### Calculation record: effective hole mass, density and effective electron mass of crystals that contain antimony

The following table holds the effective hole mass, density and effective electron mass of 10 crystals that contain antimony. The values come from calculations in VASP with rev-vdW-DF2.

| crystal | structure | hole mass (mₑ) | density (g/cm³) | electron mass (mₑ) |
|---|---|---|---|---|
| Bi3Sb3Te3Se4S2 | P1 | 0.247 | 6.63 | 0.1 |
| Bi3SbS6 | Cm | 0.944 | 6.18 | 0.2 |
| Sb6Te3Se4S2 | P-1 | 0.212 | 5.84 | 0.1 |
| Sb3As5Se12 | Pm | 0.432 | 5.47 | 0.3 |
| Sc3SbTe4Se2 | Pm | 0.684 | 5.44 | 0.6 |
| SbAs3Se6 | Pmc2_1 | 0.403 | 5.41 | 0.3 |
| InSbSe | Pm | 0.568 | 5.22 | 0.5 |
| In4Sb4Se3S | Cm | 0.548 | 5.16 | 0.6 |
| La2BeSb2Te | P-6m2 | 0.439 | 4.77 | 0.5 |
| TiSb2O6F2 | P-3m1 | 2.708 | 4.53 | 0.4 |

The density and the effective electron mass tend to move in opposite directions: where the density is higher, the effective electron mass is mostly smaller. The tendency does not hold for Sc3SbTe4Se2 compared with TiSb2O6F2. Although the density of Sc3SbTe4Se2 is higher, at 5.44 g/cm³ against 4.53 g/cm³, its effective electron mass of 0.6 mₑ is larger than the 0.4 mₑ of TiSb2O6F2. Bi3Sb3Te3Se4S2 shows the highest density in the table, 6.63 g/cm³. The lowest density, 4.53 g/cm³, belongs to TiSb2O6F2. For Sb3As5Se12 and Sc3SbTe4Se2, the density nearly coincides (5.47 g/cm³, 5.44 g/cm³), while the effective electron mass separates them (0.3 mₑ, 0.6 mₑ).